For 11 crystals that contain zirconium, we calculated the formation energy, net spin moment per atom and volume per atom with PBE+U, using VASP 6.6.1. The results are given below. Unlike the other columns, the mean atomic mass is derived from the formula rather than calculated.

| crystal | formation energy (eV/atom) | net moment per atom (μB) | volume per atom (Å³) | mean atomic mass (u) |
|---|---|---|---|---|
| Gd4ZrAl9In6 (R-3m) | -0.347 | 0.000 | 21.62 | 83 |
| ZrV4Pb5O15 (Pmm2) | -2.269 | 0.000 | 14.72 | 63 |
| ZrMnZnO4 (P4_322) | -2.705 | 0.000 | 12.66 | 39 |
| LiZrVO4 (Imma) | -3.044 | 0.000 | 12.12 | 30 |
| ZrInNiF7 (Cmcm) | -3.131 | 0.200 | 15.06 | 40 |
| Zr3MnO8 (Fmm2) | -3.313 | 0.000 | 11.16 | 38 |
| EuZrB2O6 (R-3c) | -3.347 | 0.700 | 12.63 | 36 |
| Li2Zr2MnF14 (C2/m) | -3.425 | 0.167 | 13.83 | 27 |
| LiZrMnF7 (Cmcm) | -3.477 | 0.500 | 14.79 | 29 |
| Gd2Zr2O7 (Fd-3m) | -3.905 | 1.273 | 13.70 | 55 |
| GdZrF7 (P2_1) | -4.266 | 0.778 | 16.59 | 42 |

Zr3MnO8 and EuZrB2O6 are close in formation energy (-3.313 eV/atom versus -3.347 eV/atom) but differ clearly in net spin moment per atom (0.000 μB versus 0.700 μB). Where the formation energy is higher, the net spin moment per atom is usually smaller.

The trend does not hold for ZrInNiF7 and Zr3MnO8. Although the formation energy of ZrInNiF7 is higher (-3.131 eV/atom compared with -3.313 eV/atom), its net spin moment per atom is larger, at 0.200 μB against 0.000 μB. The mean net spin moment per atom is 0.684 μB among the 3 crystals that contain gadolinium and 0.196 μB among the rest.